# Table of minimum direct gap and mean nearest-neighbour distance for crystals of space group P3m1

The minimum direct gap and mean nearest-neighbour distance shown for these 13 crystals of space group P3m1 come from rev-vdW-DF2 calculations run in Quantum ESPRESSO 7.5.

\begin{tabular}{lrr}
\hline
crystal & minimum direct gap (eV) & mean nearest-neighbour distance (Å) \\
\hline
InH2N & 1.73 & 1.40 \\
PtSO & 1.20 & 2.22 \\
Al2Ga2Se3S & 1.23 & 2.44 \\
WMo2Se2S4 & 0.95 & 2.44 \\
Mo2TeSe2S & 0.73 & 2.54 \\
MgGe2SnS5 & 0.56 & 2.54 \\
Al2TeSe & 1.23 & 2.56 \\
W2TeSe3 & 1.12 & 2.58 \\
SnSeS & 1.06 & 2.66 \\
Ag2PbAsI & 0.60 & 2.76 \\
CdGeSb2Se5 & 0.22 & 2.82 \\
ScGe2BiTe5 & 0.64 & 2.95 \\
Ge2BiAsTe5 & 0.37 & 2.97 \\
\hline
\end{tabular}

The mean nearest-neighbour distance mostly falls as the minimum direct gap rises across the table. Compared with WMo2Se2S4, Al2TeSe has the larger minimum direct gap (1.23 eV against 0.95 eV) and still the larger mean nearest-neighbour distance (2.56 Å against 2.44 Å). The largest mean nearest-neighbour distance is found for Ge2BiAsTe5 and the smallest for InH2N, with 2.97 Å and 1.40 Å.